### Calculated minimum direct gaps of crystals of three elements

Below are 9 crystals of three elements. The minimum direct gaps in the table come from PBE+D3 calculations run in SIESTA. All geometries come from an earlier relaxation with PBEsol. The mean atomic mass column needs no calculation, since it is fixed by the formula.

| crystal | structure | mean atomic mass (u) | minimum direct gap (eV) |
|---|---|---|---|
| CsPbBr3 | I4/mcm | 115.96 | 1.74 |
| Ag3IBr2 | I4/mmm | 101.72 | 2.63 |
| GaIn3P4 | P-43m | 67.26 | 0.97 |
| Zn5Se2S3 | R3m | 58.10 | 1.87 |
| SrClF | P6_3/mmc | 47.36 | 5.74 |
| Ga4InN5 | R-3m | 46.37 | 0.95 |
| MgSnO3 | R32 | 38.20 | 2.36 |
| MgZn5O6 | P3m1 | 37.27 | 1.25 |
| Mg5Zn3O8 | R3m | 27.85 | 2.59 |

In this table the mean atomic mass and the minimum direct gap show no clear relation. The extremes of the minimum direct gap are SrClF at 5.74 eV and Ga4InN5 at 0.95 eV.